# Calculated mean nearest-neighbour distance and density for crystals of space group C2/m

We ran HSE06 calculations in VASP for 9 crystals of space group C2/m, and the table shows the resulting mean nearest-neighbour distance and density. No calculation was needed for the mean atomic mass, because it is set by the formula of each crystal.

| crystal | mean nearest-neighbour distance (Å) | mean atomic mass (u) | density (g/cm³) |
|---|---|---|---|
| Ca2ScRuO6 | 2.03 | 32.2 | 4.492 |
| Ca2HgC3N6 | 1.53 | 33.4 | 3.830 |
| MgVS2 | 2.55 | 34.8 | 3.424 |
| Ca2YRuO6 | 2.05 | 36.6 | 4.734 |
| Y2AlCu3O6 | 1.92 | 41.0 | 5.086 |
| Cd2HgC3N6 | 1.52 | 45.5 | 5.517 |
| Y2Cu3BiO6 | 1.95 | 56.1 | 5.871 |
| Ta2O5 | 1.87 | 63.1 | 5.809 |
| SrBiO3 | 2.20 | 68.9 | 7.365 |

As a rule of thumb for this set, the higher the mean atomic mass, the higher the density, with some exceptions. The trend does not hold for MgVS2 and Ca2ScRuO6. MgVS2 has a higher mean atomic mass than Ca2ScRuO6 (34.8 u and 32.2 u). Its density of 3.424 g/cm³ is still lower than the 4.492 g/cm³ of Ca2ScRuO6. For MgVS2, the volume per atom is 16.898 Å³, compared with 11.911 Å³ for Ca2ScRuO6. This extra room more than makes up for the heavier atoms, so MgVS2 ends up the less dense crystal. Of all entries, MgVS2 has the lowest density and SrBiO3 the highest, at 3.424 g/cm³ and 7.365 g/cm³ respectively. Calculations of this kind do not show whether all of these crystals can actually be made, and some of them exist only on paper.